**Band gaps computed for crystals of space group R3 that contain tin**

This table lists the band gaps of 10 crystals of space group R3 that contain tin, calculated with LAK in VASP. The geometries used here were obtained from an earlier relaxation with PBE. The mean atomic mass is not a calculated result. It follows directly from the chemical formula.

```
crystal     band gap (eV)  mean atomic mass (u)
Ta3Nb3HgSn            0.0                   143
CuAuSn2               0.0                   124
CoAuSn2               0.0                   123
NiAuSn2               0.0                   123
Cd2GeSnO6             1.9                    51
ZnCdSn2O6             1.9                    51
MgCdSn2O6             2.4                    47
Sn3PO4F3              4.2                    46
Zn2GeSnO6             2.5                    42
Mg2GeSnO6             3.9                    34
```

In general, a larger band gap is accompanied by a lower mean atomic mass, with some exceptions. One case that departs from this is Sn3PO4F3, whose band gap of 4.2 eV exceeds the 2.5 eV of Zn2GeSnO6, while its mean atomic mass of 46 u is higher than the 42 u of Zn2GeSnO6. Separating the 6 crystals that contain oxygen from the others gives mean values of the band gap of 2.8 eV and 0.0 eV, respectively.